All entries are calculated values: the shear modulus and entropy at 298 K of 17 crystals of space group Immm, computed with PBEsol using VASP 6.6.1.

```
crystal	shear modulus (GPa)	entropy at 298 K (J/(K·mol of atoms))
NiW2B2	208.2	20.4
Al8Ru3Os	134.7	22.4
Ca2MgPd2	26.5	37.1
TiTa2C3	227.5	18.1
MgZn3F8	38.7	23.6
TaPd2	86.9	36.2
NaO	25.8	23.9
Mg3ZnF8	46.7	20.5
Ca5Se4S	35.9	33.8
FeW2B2	214.8	20.6
Rb6Te2Se	6.0	54.5
Mg5Se4S	46.2	32.0
NiCu2	71.3	29.5
Pt2Mo	156.4	35.2
Rb6TeSe2	6.5	53.2
Ba5Se4S	23.3	44.8
GeSn3O8	89.8	17.7
```

With 54.5 J/(K·mol of atoms), Rb6Te2Se has the highest entropy at 298 K of all entries, whereas the entropy at 298 K of GeSn3O8, 17.7 J/(K·mol of atoms), is the lowest. Shear modulus and entropy at 298 K are negatively correlated in this set: crystals whose shear modulus is higher mostly have a lower entropy at 298 K. The trend does not hold for TaPd2 and NaO. Although the shear modulus of TaPd2, 86.9 GPa, is higher than that of NaO, 25.8 GPa, the entropy at 298 K of TaPd2 (36.2 J/(K·mol of atoms)) is higher than that of NaO (23.9 J/(K·mol of atoms)). The tendency is also not followed by Pt2Mo relative to MgZn3F8. The shear modulus is higher for Pt2Mo (156.4 GPa) than for MgZn3F8 (38.7 GPa), whereas the entropy at 298 K is higher for Pt2Mo (35.2 J/(K·mol of atoms)) than for MgZn3F8 (23.6 J/(K·mol of atoms)). The 5 crystals that contain selenium have a mean entropy at 298 K of 43.7 J/(K·mol of atoms), compared with 25.4 J/(K·mol of atoms) for the others.